Computed band gap, surface energy and mean nearest-neighbour distance of films with (010) faces that contain nitrogen

Here is a table of 15 films with (010) faces that contain nitrogen with their band gap, surface energy and mean nearest-neighbour distance, all calculated with PBEsol in the unnamed code.

| crystal | crystal structure | film | band gap (eV) | surface energy (J/m²) | mean nearest-neighbour distance (Å) |
|---|---|---|---|---|---|
| KCSN(010) | Pbcm | 9.9 Å | 4.2 | 0.18 | 1.704 |
| Si2N2O(010) | Cmc2_1 | 8.3 Å | 3.0 | 2.17 | 1.648 |
| SrTaNO2(010) | Pmc2_1 | 5.7 Å | 2.7 | 1.25 | 2.003 |
| TiSiN2O(010) | Cc | 11.6 Å | 1.9 | 1.60 | 1.697 |
| AlGa3P2N2(010) | Cm | 7.0 Å | 1.6 | 0.90 | 1.993 |
| CdSiN2(010) | Pna2_1 | 6.7 Å | 1.5 | 1.86 | 1.816 |
| CdGeN2(010) | Pna2_1 | 13.7 Å | 1.0 | 1.56 | 1.929 |
| Zr4CN3(010) | C2/m | 6.4 Å | 0.0 | 2.88 | 2.145 |
| TiNbCN(010) | C2/m | 4.6 Å | 0.0 | 3.28 | 2.094 |
| Nb4CN(010) | P2_1/m | 4.7 Å | 0.0 | 3.05 | 2.069 |
| HfTi2CN2(010) | Imm2 | 6.5 Å | 0.0 | 1.64 | 2.099 |
| Zr2HfN3(010) | Immm | 9.1 Å | 0.0 | 1.70 | 2.189 |
| Y2ScGaN4(010) | Cm | 4.9 Å | 0.0 | 2.41 | 2.090 |
| ZrTi3N4(010) | C2/m | 6.1 Å | 0.0 | 2.95 | 2.007 |
| TiNb2N3(010) | Cmcm | 7.6 Å | 0.0 | 2.41 | 2.110 |

The surface energy is highest for TiNbCN(010), with 3.28 J/m², and lowest for KCSN(010), with 0.18 J/m². Crystals with a higher surface energy tend to have a smaller band gap, though this is a tendency rather than a strict rule.

Si2N2O(010) and CdGeN2(010) are a case where the trend breaks. Although Si2N2O(010) has the higher surface energy, at 2.17 J/m² versus 1.56 J/m², its band gap is larger, at 3.0 eV versus 1.0 eV. The 3 crystals that contain niobium have a mean surface energy of 2.91 J/m², while the rest average 1.76 J/m².